Using Quantum ESPRESSO with PBEsol, the basal-plane product of resistivity and mean free path and longitudinal speed of sound were calculated for 10 crystals of two elements. The table below shows what came out.

| crystal | structure | basal-plane product of resistivity and mean free path (×10⁻¹⁶ Ω m²) | longitudinal speed of sound (km/s) |
|---|---|---|---|
| CaPb | P4/mmm | 11.0 | 3.0 |
| LaGa2 | P6/mmm | 15.4 | 4.7 |
| PtIr | P4/mmm | 4.1 | 4.9 |
| PdIr | P4/mmm | 4.9 | 5.2 |
| AgMo3 | P4/mmm | 7.1 | 5.3 |
| SrAl4 | I4/mmm | 16.1 | 5.5 |
| TaMo3 | P4/mmm | 7.2 | 5.8 |
| AlCu | NiAs type | 12.3 | 5.9 |
| TiMo3 | P4/mmm | 6.3 | 6.1 |
| NiMo | P4/mmm | 4.7 | 6.3 |

If we compare the longitudinal speed of sound with the basal-plane product of resistivity and mean free path, no clear pattern appears. Knowing one of them here does not tell us much about the other. For TaMo3 the longitudinal speed of sound is 5.8 km/s, and for AlCu it is 5.9 km/s, which is very close. The basal-plane product of resistivity and mean free path of the two is not close at all: 7.2 ×10⁻¹⁶ Ω m² compared with 12.3 ×10⁻¹⁶ Ω m².

If we pick out the 4 crystals that contain molybdenum, their mean longitudinal speed of sound comes to 5.9 km/s. The others have a mean longitudinal speed of sound of 4.9 km/s. The crystal with the highest longitudinal speed of sound is NiMo (6.3 km/s), and the one with the lowest longitudinal speed of sound is CaPb (3.0 km/s).